For each of 13 point defects in crystals that contain oxygen, the table gives the maximum shift of a host atom and gap between filled and empty levels as calculated with PBEsol in VASP.

\begin{tabular}{lrrrr}
\hline
crystal & crystal structure & defect & max. shift of a host atom (Å) & gap between filled and empty levels (eV) \\
\hline
WO3 & ReO3 type & H interstitial, cell of 33 atoms & 0.0 & 0.00 \\
GeSn3O8 & Pmmm & H interstitial, cell of 25 atoms & 0.3 & 0.00 \\
SiO2 & C2/c & O vacancy (site 5 of 5), cell of 23 atoms & 0.4 & 5.39 \\
In2CdO4 & spinel & H interstitial, cell of 29 atoms & 0.4 & 0.00 \\
NaSn2BiO6 & R3 & H interstitial, cell of 31 atoms & 0.6 & 0.00 \\
ScInO3 & R32 & Sc interstitial, cell of 41 atoms & 3.0 & 0.00 \\
GaInO3 & P6\_3/mmc & In-on-Ga antisite, cell of 30 atoms & 0.1 & 1.53 \\
HfSi2GeO8 & Pmm2 & H interstitial, cell of 25 atoms & 0.2 & 0.00 \\
VPO5 & C2/m & P vacancy, cell of 27 atoms & 1.8 & 0.48 \\
TaVO5 & P4/nmm & V-on-Ta antisite, cell of 28 atoms & 0.2 & 1.31 \\
MgZn3O4 & P3m1 & O vacancy (site 7 of 8), cell of 47 atoms & 0.3 & 1.14 \\
Si3SnO8 & C2 & Sn-on-Si antisite (site 1 of 2), cell of 24 atoms & 0.4 & 3.24 \\
ZnCdSnO4 & Imma & Sn-on-Zn antisite, cell of 28 atoms & 0.2 & 0.00 \\
\hline
\end{tabular}

Sorting by gap between filled and empty levels does not bring the maximum shift of a host atom into any clear order. The largest maximum shift of a host atom belongs to the Sc interstitial in ScInO3 and the smallest maximum shift of a host atom to the H interstitial in WO3.